The following table contains the effective electron mass and minimum direct gap of 6 crystals that contain iodine. None of the values are measured. They were obtained from calculations with mBJ in VASP 6.6.1. The crystal structures were relaxed beforehand with a different method, PBEsol. The mean atomic mass is derived from the composition given by the formula, not from any calculation.

| crystal | structure | mean atomic mass (u) | electron mass (mₑ) | minimum direct gap (eV) |
|---|---|---|---|---|
| RbNaI2O8 | R-3m | 40.85 | 0.999 | 5.0 |
| Ca2PI | R-3m | 59.51 | 0.519 | 2.5 |
| Mg2AsI | P3m1 | 62.61 | 0.262 | 1.7 |
| Cd2PI | R3m | 95.67 | 0.204 | 0.9 |
| Cs2SnPbI6 | P4/m | 135.31 | 0.183 | 1.2 |
| CsRbSn2I6 | P4/mmm | 121.72 | 0.099 | 0.5 |

In general, the effective electron mass is larger where the minimum direct gap is larger, with some exceptions. A case that does not fit is that of Cs2SnPbI6 and Cd2PI. The minimum direct gap is 1.2 eV for Cs2SnPbI6 and 0.9 eV for Cd2PI, and the effective electron mass is 0.183 mₑ and 0.204 mₑ, so the crystal with the larger minimum direct gap here has the smaller effective electron mass. In this set, RbNaI2O8 stands at the top in minimum direct gap, with 5.0 eV, and CsRbSn2I6 at the bottom, with 0.5 eV.